Here is what I got for 8 films with (11-20) faces. The table lists their mean nearest-neighbour distance and surface energy, all calculated with PET-OMat-S in UPET 0.3.1.

```
crystal,crystal structure,film,mean nearest-neighbour distance (Å),surface energy (J/m²)
NbVCN(11-20),P3m1,7.3 Å,2.027,2.55
PtRu(11-20),WC type,9.6 Å,2.620,2.33
ScAlGaN3(11-20),P3m1,7.6 Å,2.010,2.23
YB2(11-20),P6/mmm,9.8 Å,2.046,1.88
CoPd(11-20),R-3m,6.7 Å,2.505,1.69
AlBN2(11-20),P3m1,4.3 Å,1.579,1.39
Ag(11-20),hcp,7.3 Å,2.870,0.84
InBAsP(11-20),P3m1,5.6 Å,2.118,0.32
```

Of all the entries, Ag(11-20) comes out with the largest mean nearest-neighbour distance (2.870 Å), while the smallest mean nearest-neighbour distance belongs to AlBN2(11-20) (1.579 Å). For these entries the mean nearest-neighbour distance and the surface energy look unrelated, at least without a clear trend one way or the other.